Using PBE as implemented in VASP, the formation energy and net spin moment per atom were calculated for 9 crystals of space group R3c that contain oxygen. The results are shown below. Unlike the other columns, the mean atomic mass comes straight from the formula and not from the calculations.

```
crystal	formation energy (eV/atom)	mean atomic mass (u)	net moment per atom (μB)
CrFeO3	-1.633	31	0.0
MnCoO3	-1.358	32	0.8
CoNiO3	-0.935	33	0.2
CrGaO3	-1.879	34	0.6
MnGeO3	-1.464	35	0.0
YCrO3	-2.781	38	0.0
MnSnO3	-1.503	44	1.0
CoSnO3	-1.197	45	0.6
TlNiO3	-0.647	62	0.1
```

If we sort the crystals by formation energy, the net spin moment per atom goes up and down without a clear pattern. If we separate the 3 crystals that contain manganese from the rest, the mean net spin moment per atom is 0.6 μB for the first group and 0.2 μB for the second.